### Calculation of densities of states near the Fermi level for crystals that contain aluminium

The densities of states near the Fermi level of 8 crystals that contain aluminium were obtained from r2SCAN+rVV10 calculations performed with VASP 6.6.1 and are collected in the table. Structural relaxation had been performed with r2SCAN+D3(BJ) before the calculations reported here. The column for the mean atomic mass is given by the formula and does not depend on the calculations.

```
crystal     structure  mean atomic mass (u)  DOS within 0.2 eV of the Fermi level (states/eV per atom)
AlBiSb2Te6        R3m                 124.5                                                       0.03
AlPbTe3         P-31m                 123.4                                                       0.60
Al2GeTe4         R-3m                  91.0                                                       0.41
TaAlSe4         P-6m2                  87.3                                                       0.97
NbAlAs2I2        P2/m                  87.3                                                       0.54
NbAlAs2Br2       P2/m                  71.6                                                       0.45
AlB3AsN3         P3m1                  22.0                                                       0.20
AlB3P2N2           Cm                  18.7                                                       0.16
```

- The extremes of the density of states near the Fermi level are given by TaAlSe4 with 0.97 states/eV per atom at the upper end and by AlBiSb2Te6 with 0.03 states/eV per atom at the lower end.
- From the values obtained, no clear connection between the mean atomic mass and the density of states near the Fermi level is found.
- Although AlBiSb2Te6 and AlPbTe3 have almost equal mean atomic masses (124.5 u and 123.4 u), a clear difference in the density of states near the Fermi level is found, with 0.03 states/eV per atom against 0.60 states/eV per atom.

Whether all of these crystals can be made is not shown by calculations of this kind, and some of them exist only on paper.